The table below lists formation energy, minimum direct gap, effective hole mass and mean nearest-neighbour distance for 9 crystals of space group R3 that contain oxygen, calculated with r2SCAN in VASP.

| crystal | formation energy (eV/atom) | minimum direct gap (eV) | hole mass (mₑ) | mean nearest-neighbour distance (Å) |
|---|---|---|---|---|
| Li7NbO6 | -2.3872 | 4.5 | 1.26 | 1.9122 |
| LaLuScAlO6 | -3.5701 | 4.4 | 1.44 | 2.0296 |
| AlGa3O6 | -2.4112 | 4.3 | 1.46 | 1.9048 |
| NaLiNb2O6 | -2.8148 | 3.8 | 2.78 | 1.9493 |
| MgZrCdGeO6 | -2.5246 | 3.8 | 1.95 | 1.9685 |
| Li2ZrWO6 | -2.8133 | 3.7 | 2.27 | 1.9502 |
| YAlIn2O6 | -2.6717 | 3.1 | 2.03 | 2.0083 |
| CsHgAs3O6 | -1.2437 | 2.2 | 0.93 | 1.9054 |
| Li7VO6 | -2.2520 | 2.2 | 1.11 | 1.8839 |

Broadly, a higher formation energy comes with a smaller effective hole mass in this table, although the pattern is not strict. YAlIn2O6 and LaLuScAlO6 go against this tendency. YAlIn2O6 has the higher formation energy (-2.6717 eV/atom against -3.5701 eV/atom), yet its effective hole mass is larger (2.03 mₑ against 1.44 mₑ). Of all entries, NaLiNb2O6 shows the largest effective hole mass (2.78 mₑ) and CsHgAs3O6 the smallest (0.93 mₑ).